Point defects in crystals that contain aluminium: calculated maximum gap near the Fermi level and defect formation energy

This table holds the maximum gap near the Fermi level and defect formation energy that I calculated for 17 point defects in crystals that contain aluminium. The calculations were done with PBE in CP2K.

```
crystal      crystal structure                                                                       defect  max. gap near the Fermi level (eV)  defect formation energy (eV)
Al3GaO6                     R3                            Ga-on-Al antisite (site 2 of 3), cell of 70 atoms                                4.43                         3.117
Al2GaIn3P6               P-4m2                                          In-on-Al antisite, cell of 24 atoms                                1.21                         0.861
InAlN2                     R3m                                   N vacancy (next to 1 Al), cell of 27 atoms                                1.89                         1.564
ScAl2InN4                 P2/m                            Sc-on-Al antisite (site 1 of 2), cell of 32 atoms                                1.72                        −1.322
Al2GaInSe4                   –                  Se vacancy (next to 2 Al and 1 Ga), sheet, cell of 31 atoms                                1.11                         3.259
Al2SbAs                    R3m                                          As-on-Sb antisite, cell of 28 atoms                                0.52                        −0.712
AlGaO3                    C2/m                                    O vacancy (1-fold site), cell of 29 atoms                                1.98                         5.375
Al2In3As3P2                R3m                   In-on-Al antisite (next to 3 As and 1 P), cell of 30 atoms                                0.25                         0.551
AlGa2As3                    Cm  O interstitial, −1.6% biaxial strain in the (10-10) plane, cell of 25 atoms                                0.62                        −1.253
MgAlInO4                   R3m                                            Cu interstitial, cell of 29 atoms                                1.06                         4.385
Al2GaAs2P                 P3m1                                                 Ga vacancy, cell of 23 atoms                                1.13                         3.324
AlGaIn2N4                   Cm                                    N vacancy (site 6 of 8), cell of 31 atoms                                1.24                         2.589
Al2GaN3                   P3m1                                   Al vacancy (site 2 of 4), cell of 47 atoms                                1.36                         8.551
Al2O3                     C2/m                                    O vacancy (site 1 of 3), cell of 29 atoms                                3.27                         6.408
Sc2AlInO6                   R3                                          Al-on-In antisite, cell of 40 atoms                                3.67                        −3.277
AlGa2P3                   P3m1                            Al-on-Ga antisite (site 3 of 4), cell of 48 atoms                                1.64                        −0.423
Al2CdTe4                   I-4                            Te-on-Al antisite (site 1 of 2), cell of 35 atoms                                0.55                         2.898
```

In this table, knowing the defect formation energy of a crystal tells me little about its maximum gap near the Fermi level.